We report the volume per atom and density of 11 crystals of space group C222. The values were obtained from PBEsol calculations in VASP 6.6.1.

```
crystal      volume per atom (Å³)  density (g/cm³)
W2MoGe6                    14.969           11.086
ZrHfW2O8                   12.483            8.484
Hg5TeSe2S2                 28.606            7.852
AgSn8Sb                    26.668            7.343
ZrHf2NbO8                  13.676            6.770
Ca2AuPd3Si4                17.431            6.752
NbMo3O8                    12.744            5.524
La2Mg5Cd3                  25.416            4.812
AlGaInP3                   21.871            3.852
Al2GaP3                    20.352            2.946
Al3P2N                     16.439            2.641
```

No consistent trend connects the density with the volume per atom in this table. We compute the density from the mean atomic mass and the volume per atom. The mass in u is divided by the volume in Å³. The quotient, multiplied by 1.6605, is the density in g/cm³. Across the table, the density spans from 2.641 g/cm³ for Al3P2N up to 11.086 g/cm³ for W2MoGe6.